## Calculated band gaps of crystals of space group P2/m

In this section we turn to 12 crystals of space group P2/m, whose band gaps were calculated with MS2 using GPAW and are set out in the table below. All structures had first been relaxed with r2SCAN, and the present calculations were carried out on these relaxed structures. Of the quantities in the table, only the mean atomic mass is not a calculated result, being given by the formula of each crystal.

| crystal | mean atomic mass (u) | band gap (eV) |
|---|---|---|
| BaSrPb4 | 175.62 | 0.000 |
| TaW3Si8 | 79.76 | 0.000 |
| W3MoSi8 | 72.68 | 0.000 |
| NbW3Si8 | 72.43 | 0.000 |
| VW3Si8 | 68.93 | 0.000 |
| InCdS2Cl | 65.36 | 1.023 |
| GaCdS2Cl | 56.34 | 1.065 |
| TaSbO5 | 54.67 | 1.371 |
| ScCdS2Cl | 51.39 | 1.653 |
| TaNbO5 | 50.55 | 2.991 |
| AlCdS2Cl | 47.79 | 1.722 |
| TaVO5 | 44.56 | 1.242 |

The band gap and the mean atomic mass tend to run in opposite directions: where the band gap is larger, the mean atomic mass is mostly lower. The tendency does not hold everywhere. Compared with TaVO5, ScCdS2Cl has the larger band gap (1.653 eV against 1.242 eV) but a mean atomic mass that is higher, 51.39 u against 44.56 u. Among the 4 crystals that contain silicon, the band gap is 0.000 eV on average, while the remaining crystals give a mean of 1.383 eV.